For 16 point defects in crystals that contain tellurium the calculated maximum gap near the Fermi level and maximum atomic spin moment are given below. The calculations used HSE06 and were run in VASP. The structures used here come from earlier relaxations with PBEsol.

| crystal | crystal structure | defect | max. gap near the Fermi level (eV) | max. spin moment of an atom (μB) |
|---|---|---|---|---|
| Al2TeC | R3m | Al-on-Te antisite, cell of 64 atoms | 0.46 | 0.009 |
| Bi2Te3 | – | 7.14% Si, sheet | 0.52 | 0.163 |
| WTe2 | – | W-on-Te antisite, sheet, cell of 36 atoms | 0.64 | 1.080 |
| CrGeTe3 | – | Te-on-Cr antisite, sheet, cell of 30 atoms | 0.86 | 3.276 |
| CdTe | zinc blende | Bi-doped, cell of 32 atoms | 0.90 | 0.210 |
| Cd4Te2SeS | Pm | Sb-doped, cell of 32 atoms | 0.90 | 0.118 |
| Cd4Te3Se | P-43m | Cd interstitial, cell of 33 atoms | 1.03 | 0.000 |
| MoTeS | – | Br-doped, sheet, cell of 36 atoms | 1.04 | 0.196 |
| Sb2Te2Se | – | Sb vacancy (next to 6 Te), sheet, cell of 34 atoms | 1.06 | 0.227 |
| ZnCdTe2 | I-42d | Zn vacancy, cell of 31 atoms | 1.47 | 0.213 |
| Ga3Te2Se | – | Sb-doped, sheet, cell of 36 atoms | 1.88 | 0.196 |
| V2NiTe2O10 | P-1 | O vacancy (next to 1 Te and 2 V), cell of 29 atoms | 1.93 | 1.707 |
| ZnTe | zinc blende | H interstitial, cell of 33 atoms | 2.09 | 0.117 |
| Mg6Te2SeS3 | Pmm2 | Mg vacancy (site 2 of 6), cell of 23 atoms | 2.16 | 0.236 |
| BeTe | wurtzite | Be vacancy, cell of 47 atoms | 2.36 | 0.168 |
| MgTe | Imm2 | As-doped, +0.5% biaxial strain in the (110) plane, cell of 32 atoms | 2.45 | 0.257 |

Across these crystals, the maximum gap near the Fermi level does not follow the maximum atomic spin moment in any obvious way. A pair close in maximum atomic spin moment but not in maximum gap near the Fermi level is Sb-doped Cd4Te2SeS and the H interstitial in ZnTe: maximum atomic spin moment 0.118 μB and 0.117 μB, maximum gap near the Fermi level 0.90 eV and 2.09 eV. The maximum gap near the Fermi level is largest for As-doped MgTe, with 2.45 eV, and smallest for the Al-on-Te antisite in Al2TeC, with 0.46 eV.